## Crystals that contain germanium: maximum zone-centre phonon frequency without LO shift and Young's modulus

Listed here are 9 crystals that contain germanium with their maximum zone-centre phonon frequency without LO shift and Young's modulus, each obtained from a PET-OMAD-S calculation in UPET.

\begin{tabular}{lrrr}
\hline
crystal & structure & max. phonon at Γ, no LO shift (cm⁻¹) & Young's modulus (GPa) \\
\hline
Ge2Pb5C3 & R3m & 526 & 47.51 \\
MgGeC2N4 & C2/m & 2021 & 96.14 \\
SiGe3S8 & R-3m & 435 & 104.85 \\
Be2GeSnP4 & I-4 & 608 & 124.05 \\
AuIrGe2 & Pmn2\_1 & 252 & 128.55 \\
Ti2Nb2Si3Ge & Pmm2 & 429 & 154.71 \\
ScVSiGe & Pmc2\_1 & 425 & 186.21 \\
IrRuGe2 & Pmc2\_1 & 280 & 217.61 \\
Zr3WSi5Ge3 & P2 & 381 & 230.60 \\
\hline
\end{tabular}

At 230.60 GPa, the Young's modulus of Zr3WSi5Ge3 is the highest in the set, while Ge2Pb5C3 comes lowest with 47.51 GPa. With some exceptions, the crystals whose maximum zone-centre phonon frequency without LO shift is higher show a lower Young's modulus. For ScVSiGe and AuIrGe2, things go the other way: ScVSiGe leads in maximum zone-centre phonon frequency without LO shift with 425 cm⁻¹ against 252 cm⁻¹, but its Young's modulus is higher, at 186.21 GPa compared with 128.55 GPa.